Below are the effective electron mass, effective hole mass, band gap and mean nearest-neighbour distance of 10 crystals that contain oxygen, each calculated with r2SCAN using VASP 6.6.1.

| crystal | electron mass (mₑ) | hole mass (mₑ) | band gap (eV) | mean nearest-neighbour distance (Å) |
|---|---|---|---|---|
| KAlSiO4 (P6_3) | 0.5 | 2.0 | 5.222 | 1.826 |
| Ga2O3 (Ia-3) | 0.3 | 1.8 | 3.174 | 1.943 |
| TiSi2SnO8 (Pmmm) | 1.0 | 1.8 | 1.742 | 1.852 |
| Y2Cu3BiO6 (C2/m) | 2.1 | 1.7 | 2.579 | 1.942 |
| HfSiGe2O8 (Pm) | 0.5 | 1.5 | 2.530 | 1.866 |
| HfPbBi2O6 (Pmm2) | 0.6 | 1.2 | 1.235 | 2.131 |
| TaInPb2O6 (I4/m) | 0.3 | 1.0 | 2.779 | 2.136 |
| MgZn2O3 (Cm) | 0.3 | 0.9 | 1.964 | 1.969 |
| Ba2Ti3PbO9 (P-3m1) | 0.7 | 0.8 | 2.193 | 2.152 |
| HfTiPb2O6 (Fm-3m) | 0.8 | 0.5 | 2.807 | 2.145 |

For effective hole mass, the range runs from 0.5 mₑ for HfTiPb2O6 up to 2.0 mₑ for KAlSiO4. Where the effective hole mass is larger, the mean nearest-neighbour distance is usually smaller. Compare Ga2O3 with HfSiGe2O8: Ga2O3 has the larger effective hole mass (1.8 mₑ versus 1.5 mₑ), but a mean nearest-neighbour distance (1.943 Å) that is larger than that of HfSiGe2O8 (1.866 Å).